### Densities of states near the Fermi level of crystals that contain silicon

The table lists the densities of states near the Fermi level of 7 crystals that contain silicon, calculated with r2SCAN in VASP 6.6.1. Prior to these calculations, all structures were relaxed with PBEsol. The mean atomic mass is not a result of the calculations but follows directly from the chemical formula.

| crystal | structure | DOS within 0.2 eV of the Fermi level (states/eV per atom) | mean atomic mass (u) |
|---|---|---|---|
| CoPdSi2 | P4/mmm | 0.59 | 55.4 |
| TiIrSi2 | P2_1/m | 0.48 | 74.1 |
| Co3PtSi4 | R3 | 0.41 | 60.5 |
| Zr4SiGe3 | Pmm2 | 0.30 | 76.4 |
| Ca2Si | P6_3/mmc | 0.07 | 36.1 |
| Ni6Si2B | P-62m | 0.42 | 46.6 |
| Ta2Co3Si4 | P-3m1 | 0.39 | 72.3 |

- No crystal in the table exceeds the density of states near the Fermi level of CoPdSi2 (0.59 states/eV per atom), and none falls below that of Ca2Si (0.07 states/eV per atom).
- A comparison of the density of states near the Fermi level and mean atomic mass columns reveals no consistent trend.
- The 3 crystals that contain cobalt have a mean density of states near the Fermi level of 0.46 states/eV per atom, compared with 0.32 states/eV per atom for the others.